Volume per atom, effective hole mass and effective electron mass of crystals that contain indium

Each row of the table is one of 17 crystals that contain indium, and the columns give the volume per atom, effective hole mass and effective electron mass. These values were obtained by calculation with PBEsol+D3 in SIESTA.

```
crystal      structure  volume per atom (Å³)  hole mass (mₑ)  electron mass (mₑ)
AlIn2BN4           I-4                  11.1            1.06                0.22
AlGa3In2N6        P31m                  12.5            0.38                0.14
AlIn2N3         Cmc2_1                  13.6            0.31                0.12
In2HgS4            I-4                  24.2            0.29                0.14
InSbSe3            R3m                  25.1            0.28                0.24
In8SeS7             Cm                  22.9            0.26                0.20
AlIn2N3           P3m1                  13.8            0.24                0.08
AlGa2In3N6          Cm                  13.2            0.21                0.08
In2SeS          P6_3mc                  26.9            0.17                0.09
In2SeS             R3m                  27.0            0.14                0.08
In2HgSe4           I-4                  27.3            0.13                0.06
Al2InSb3          P3m1                  30.9            0.13                0.06
In4Se3S           C2/m                  27.9            0.12                0.07
In3Se2S             Cm                  27.4            0.12                0.07
GaIn3Se3S         P3m1                  26.7            0.11                0.07
InSe          P6_3/mmc                  29.0            0.10                0.06
AlIn4SbAs3P         P1                  27.4            0.06                0.03
```

There is a tendency here, though not a strict law. A larger volume per atom generally goes with a smaller effective hole mass. Not every pair follows this rule. In2HgS4 has a larger volume per atom than AlGa2In3N6 (24.2 Å³ against 13.2 Å³), yet its effective hole mass is larger: 0.29 mₑ against 0.21 mₑ. Judging by volume per atom alone, you might expect the trend to hold for Al2InSb3 and GaIn3Se3S, since Al2InSb3 has the larger volume per atom (30.9 Å³ against 26.7 Å³). It does not hold here either: the effective hole mass of Al2InSb3, 0.13 mₑ, is larger than the 0.11 mₑ found for GaIn3Se3S. If we take only the crystals that contain nitrogen, there are 5 of them, and their mean volume per atom is 12.8 Å³. The remaining ones come to 26.9 Å³.